## Ionisation energy, electron affinity and minimum direct gap in a set of sheets that contain molybdenum

The ionisation energy, electron affinity and minimum direct gap tabulated here were calculated for 7 sheets that contain molybdenum. The calculations used LDA and were run in GPAW. The geometries used here are not relaxed with the same method as the properties. They come from an earlier relaxation with r2SCAN+D3(BJ).

```json
[
  {"crystal": "MoS2", "form": "single layer", "ionisation energy (eV)": 6.159, "electron affinity (eV)": 4.6, "minimum direct gap (eV)": 1.70},
  {"crystal": "CdMoTeO6", "form": "single layer", "ionisation energy (eV)": 8.176, "electron affinity (eV)": 5.1, "minimum direct gap (eV)": 3.13},
  {"crystal": "W2MoS6", "form": "single layer", "ionisation energy (eV)": 6.059, "electron affinity (eV)": 4.4, "minimum direct gap (eV)": 1.69},
  {"crystal": "WMo3S8", "form": "single layer", "ionisation energy (eV)": 6.143, "electron affinity (eV)": 4.5, "minimum direct gap (eV)": 1.70},
  {"crystal": "WMoS4", "form": "single layer", "ionisation energy (eV)": 6.053, "electron affinity (eV)": 4.4, "minimum direct gap (eV)": 1.75},
  {"crystal": "MoSe2", "form": "3 layers", "ionisation energy (eV)": 5.280, "electron affinity (eV)": 4.3, "minimum direct gap (eV)": 1.41},
  {"crystal": "WMoSe4", "form": "single layer", "ionisation energy (eV)": 5.504, "electron affinity (eV)": 4.0, "minimum direct gap (eV)": 1.48}
]
```

Taken as a whole, the table suggests that a larger minimum direct gap usually accompanies a larger electron affinity. One departure from the trend involves MoS2 and WMoS4. The electron affinity is 4.6 eV for MoS2 and 4.4 eV for WMoS4, whereas the minimum direct gap is 1.70 eV and 1.75 eV respectively, so the minimum direct gap of MoS2 is smaller despite its larger electron affinity. The minimum direct gap ranges from 1.41 eV for MoSe2 up to 3.13 eV for CdMoTeO6.